Net spin moment per atom and density of states near the Fermi level for crystals that contain germanium

The calculations covered 10 crystals that contain germanium. They were done in VASP with PBEsol+SOC. The table records the net spin moment per atom and density of states near the Fermi level for each. A prior relaxation with PBEsol supplied the crystal structures.

<table>
<tr><th>crystal</th><th>structure</th><th>net moment per atom (μB)</th><th>DOS within 0.2 eV of the Fermi level (states/eV per atom)</th></tr>
<tr><td>Mn3Ge</td><td>Cu3Au type</td><td>1.25</td><td>1.122</td></tr>
<tr><td>GaFe6Ge2</td><td>P-62m</td><td>1.35</td><td>0.902</td></tr>
<tr><td>AlFe6Ge2</td><td>P-62m</td><td>1.32</td><td>0.878</td></tr>
<tr><td>FeGe</td><td>P6/mmm</td><td>0.64</td><td>0.808</td></tr>
<tr><td>Fe6Ge2C</td><td>P-62m</td><td>1.30</td><td>0.789</td></tr>
<tr><td>CaCoNiGe2</td><td>I-4m2</td><td>0.14</td><td>0.655</td></tr>
<tr><td>MnAlGe</td><td>P4/nmm</td><td>0.59</td><td>0.563</td></tr>
<tr><td>Fe6Ge2B</td><td>P-62m</td><td>1.39</td><td>0.552</td></tr>
<tr><td>Mn3Ge2Pb</td><td>P6/mmm</td><td>0.95</td><td>0.480</td></tr>
<tr><td>MnCoRhGe</td><td>F-43m</td><td>1.25</td><td>0.298</td></tr>
</table>

Fe6Ge2B had the largest net spin moment per atom in the table, 1.39 μB. CaCoNiGe2 had the smallest, 0.14 μB. In these crystals, the density of states near the Fermi level did not follow the net spin moment per atom in any clear way. The 5 crystals that contain iron had a mean net spin moment per atom of 1.20 μB. The others averaged 0.84 μB.